For 6 crystals of three elements, the band gaps were calculated with HSE06 using VASP and are given below. All structures had been relaxed with PBEsol prior to these calculations. The column of mean atomic mass is derived from the formula alone.

| crystal | mean atomic mass (u) | band gap (eV) |
|---|---|---|
| CdPbTe2 (P3m1) | 143.7 | 1.16 |
| MgZn3Se4 (Pm-3m) | 67.0 | 0.00 |
| BaRuO3 (P6_3/mmc) | 57.3 | 0.00 |
| Al2GaP3 (Cc) | 36.1 | 2.31 |
| K2ZrF6 (C2/c) | 31.5 | 8.10 |
| Na7LiO8 (C2/m) | 18.5 | 4.02 |

Crystals with a higher mean atomic mass tend to have a smaller band gap. Compared with BaRuO3, CdPbTe2 has a higher mean atomic mass, 143.7 u against 57.3 u, and nevertheless a larger band gap, 1.16 eV against 0.00 eV.